### A table of crystals that contain lead and their minimum direct gaps

We calculated the minimum direct gaps for 14 crystals that contain lead with HSE06 in VASP, and the results are listed below. The crystal structures themselves come from an earlier relaxation with r2SCAN+rVV10, a separate method. The mean atomic mass is worked out from the formula, not from the calculations.

```
crystal        structure  minimum direct gap (eV)  mean atomic mass (u)
Pb4Sb2Te2S5         R-3m                     0.64                114.45
PbO               P4/nmm                     3.26                111.60
PbS               P6_3mc                     0.87                119.63
AgPbBrO           P4/nmm                     1.18                102.74
PbS               P4/nmm                     1.41                119.63
PbIF              P4/nmm                     2.61                117.70
PbO          zinc blende                     1.23                111.60
PbO             wurtzite                     2.60                111.60
SiPb5O8              P-1                     3.45                 85.15
PbO                 Pbcm                     3.23                111.60
SnPbTeSe              Pm                     0.21                133.12
MgCdPb2O4           P4mm                     2.66                 76.89
PbSe              P4/nmm                     1.12                143.09
GePb5O8              P-1                     3.44                 88.33
```

The minimum direct gap runs from 0.21 eV for SnPbTeSe up to 3.45 eV for SiPb5O8. There is a tendency here: a higher mean atomic mass usually goes along with a smaller minimum direct gap. PbIF and AgPbBrO go against this. With 117.70 u, PbIF has the higher mean atomic mass (for AgPbBrO it is 102.74 u), but the minimum direct gap of PbIF, 2.61 eV, is larger than that of AgPbBrO, 1.18 eV.

Calculations of this kind say nothing about whether each of these crystals can be made, and some of them exist only on paper.